Computed band gap, ionisation energy and electron affinity for a set of films with (110) faces

The table holds band gap, ionisation energy and electron affinity for 6 films with (110) faces. The values come from RPBE calculations run in SIESTA. Structures had been relaxed with PBEsol before these calculations.

| crystal | crystal structure | film | band gap (eV) | ionisation energy (eV) | electron affinity (eV) |
|---|---|---|---|---|---|
| ZrHfO4(110) | I4_1/a | 3.6 Å | 3.732 | 5.9 | 2.1 |
| CuBr(110) | zinc blende | 4.0 Å | 2.098 | 4.6 | 2.5 |
| AlN(110) | zinc blende | 7.7 Å | 2.458 | 5.3 | 2.9 |
| BN(110) | zinc blende | 14.0 Å | 2.536 | 6.6 | 4.0 |
| SiO2(110) | – | 9 Å, O at the surface | 3.427 | 7.6 | 4.2 |
| TiO2(110) | C2/m | 7.1 Å | 2.843 | 7.1 | 4.3 |

Band gap ranges from 2.098 eV for CuBr(110) to 3.732 eV for ZrHfO4(110). Ionisation energy and band gap tend to rise together in this table. Compare TiO2(110) with ZrHfO4(110): ionisation energy 7.1 eV against 5.9 eV, band gap 2.843 eV against 3.732 eV. The ionisation energy of TiO2(110) is higher, yet its band gap is smaller.